## Computed density of states near the Fermi level and distance to the site's neighbours across point defects in crystals that contain indium

The table below lists density of states near the Fermi level and distance to the site's neighbours for 8 point defects in crystals that contain indium, all calculated with r2SCAN in VASP.

```
crystal   crystal structure                      defect  DOS within 0.4 eV of the Fermi level (states/eV per atom)  mean distance to neighbours (Å)
LuInPd                P-62m                    16.7% Sn                                                        0.5                             2.77
KGa2In2              I4/mmm                      25% Al                                                        0.3                             2.80
InB2As2P               P3m1  Si-doped, cell of 24 atoms                                                        0.2                             2.38
Sr2InPd2               C2/c  Hg-doped, cell of 30 atoms                                                        0.4                             2.86
In                      hcp                    4.17% Cd                                                        0.4                             3.32
Ti3In              P6_3/mmc  Pb-doped, cell of 24 atoms                                                        1.1                             2.97
In3Bi3S8               R-3m  Zn-doped, cell of 28 atoms                                                        0.2                             2.61
InNi3Sn2             P6/mmm  Pb-doped, cell of 36 atoms                                                        0.4                             2.67
```

Mostly, the crystals with a higher density of states near the Fermi level also show a larger distance to the site's neighbours. Compare LuInPd with 16.7% Sn with Hg-doped Sr2InPd2: LuInPd with 16.7% Sn has the higher density of states near the Fermi level, 0.5 states/eV per atom against 0.4 states/eV per atom, while its distance to the site's neighbours of 2.77 Å is smaller than the 2.86 Å of Hg-doped Sr2InPd2. The same thing happens with Pb-doped InNi3Sn2 and KGa2In2 with 25% Al. Although Pb-doped InNi3Sn2 has a higher density of states near the Fermi level (0.4 states/eV per atom vs. 0.3 states/eV per atom), its distance to the site's neighbours is smaller, with 2.67 Å for Pb-doped InNi3Sn2 against 2.80 Å for KGa2In2 with 25% Al. In with 4.17% Cd has the largest distance to the site's neighbours here (3.32 Å), and Si-doped InB2As2P the smallest (2.38 Å).